### Calculated values of lattice parameter a and density for crystals of the Cu3Au type

This table collects our LDA results for the lattice parameter a and density of 8 crystals of the Cu3Au type. We run all calculations in VASP.

\begin{tabular}{lrr}
\hline
crystal & a (Å) & density (g/cm³) \\
\hline
Rb3Cd & 5.87 & 3.03 \\
CaMg3 & 4.65 & 1.86 \\
Cd3Pd & 4.12 & 10.55 \\
Li3Ti & 4.05 & 1.71 \\
Au3Pd & 3.99 & 18.17 \\
TaOs3 & 3.87 & 21.49 \\
Pt3Rh & 3.86 & 19.82 \\
PtTc3 & 3.82 & 14.48 \\
\hline
\end{tabular}

- Of all entries, Rb3Cd shows the largest lattice parameter a (5.87 Å) and PtTc3 the smallest lattice parameter a (3.82 Å).
- We see lattice parameter a and density move in opposite directions in most rows: a crystal with a larger lattice parameter a usually has a lower density.
- The tendency does not hold for Rb3Cd and Li3Ti. Although Rb3Cd has the larger lattice parameter a of the two, 5.87 Å against 4.05 Å, its density of 3.03 g/cm³ is higher than the 1.71 g/cm³ of Li3Ti.
- The lattice parameter a of Cd3Pd is 4.12 Å and that of Li3Ti is 4.05 Å, almost the same, yet the density differs clearly, 10.55 g/cm³ against 1.71 g/cm³.

With LDA, volumes usually come out slightly too small and densities slightly too high.